The table below lists the formation energy, density and volume per atom of 10 crystals of space group C2/m, all calculated with PBE in the unnamed plane-wave code.

```
crystal     formation energy (eV/atom)  density (g/cm³)  volume per atom (Å³)
BaSr2Ca15                         0.02              1.9                 44.49
Ge2Sn                             0.03              5.2                 27.86
BaSrPd4Bi4                       -0.61              9.1                 27.26
Ge3Sn                             0.04              5.2                 26.85
Ge4Sn                             0.03              5.2                 26.23
Si5Ge                             0.01              2.8                 20.93
CaLaCu4Ge4                       -0.47              6.6                 18.14
Hf5N5O2                          -2.03             11.7                 11.81
Zr5Nb2N7                         -1.52              7.5                 11.76
HfNbN2                           -1.35             11.1                 11.24
```

On the whole, the density goes down as the formation energy goes up: where the formation energy is higher, the density tends to be lower. The tendency does not hold everywhere. Compare Ge3Sn and BaSr2Ca15: the formation energy is 0.04 eV/atom for Ge3Sn and 0.02 eV/atom for BaSr2Ca15, while the density is 5.2 g/cm³ for Ge3Sn and 1.9 g/cm³ for BaSr2Ca15, so the density of Ge3Sn is higher. Of the crystals in the table, Hf5N5O2 has the highest density, at 11.7 g/cm³, and BaSr2Ca15 has the lowest density, at 1.9 g/cm³. Volumes calculated with PBE tend to be a little larger than measured, which makes the densities slightly too low.